For 6 crystals of space group Pmm2, the band gaps given below were obtained from LDA calculations performed with PySCF. These calculations were performed on structures relaxed earlier with PBE+D3(BJ). The mean atomic mass was obtained from the formula and not from the calculations. Band gaps calculated with LDA are usually smaller than measured ones.

```
crystal	mean atomic mass (u)	band gap (eV)
HfW2SnS8	76.78	0.000
Mo3SnSe4S4	70.89	0.000
B2PN	16.65	0.340
W3MoTe2Se6	114.71	0.628
Mo2SeS3	61.18	0.702
W2SeS3	90.47	0.820
```

The band gap and the mean atomic mass appear to be unrelated in this table.